## Minimum direct gap and effective electron mass of crystals that contain nitrogen

Computed with LDA (CP2K): minimum direct gap and effective electron mass for 17 crystals that contain nitrogen. Geometries come from an earlier relaxation with rev-vdW-DF2. Mean atomic masses are from the formulas, not from the runs.

```
crystal,structure,minimum direct gap (eV),electron mass (mₑ),mean atomic mass (u)
Al2GaBN4,P3m1,1.75,0.93,24
InB7N8,Cmm2,2.70,0.74,19
AlB5N6,Amm2,2.88,0.61,14
B2SbN3,C2/m,0.57,0.58,31
AlBN2,Pmmn,3.70,0.57,16
AlBN2,Pmma,2.76,0.53,16
AlGa2B3N6,R3,2.13,0.50,24
YAlB2N4,P3m1,0.88,0.46,24
InB2N3,Amm2,0.32,0.44,30
InB2N3,Cmcm,0.49,0.43,30
B2SbN3,P-3m1,1.82,0.39,31
In3B5N8,Pmm2,0.38,0.28,32
SiH5CBrN2Cl2,Pmm2,1.13,0.28,19
InBN2,Pmmn,0.59,0.25,38
AlGa2N3,Cmcm,1.77,0.21,35
Y2GaBN4,Pmm2,0.38,0.19,39
AlIn2N3,Cmcm,0.54,0.10,50
```

Where the minimum direct gap is larger, the mean atomic mass is mostly lower. InBN2 breaks the pattern relative to InB2N3 (Amm2), with a larger minimum direct gap (0.59 eV vs 0.32 eV) but a higher mean atomic mass (38 u vs 30 u).